We calculated the lattice parameter c and basal-plane Drude plasma energy of 11 crystals of space group I4mm that contain carbon with PBE, using VASP 6.6.1, and collected the results in this table.

```
crystal   c (Å)  basal-plane Drude plasma energy (eV)
Hf2TiC2N  13.62                                 5.321
HfTi2CN2  13.31                                 6.405
Hf2NbC2N  13.77                                 6.456
HfTaWC3   13.48                                 6.625
TiTaWC3   13.24                                 6.829
Nb2VCN2   13.01                                 6.904
Zr2HfCN2  13.91                                 7.011
Zr2NbCN2  13.75                                 7.404
TaNbWC3   13.33                                 7.775
TiNb2CN2  13.16                                 8.274
HfNb2CN2  13.64                                 8.641
```

The highest basal-plane Drude plasma energy in the table belongs to HfNb2CN2, at 8.641 eV, and the lowest basal-plane Drude plasma energy belongs to Hf2TiC2N, at 5.321 eV. There is no clear connection between the basal-plane Drude plasma energy and the lattice parameter c for these crystals. For the 6 crystals that contain niobium, the mean basal-plane Drude plasma energy comes to 7.576 eV. The remaining crystals average 6.438 eV.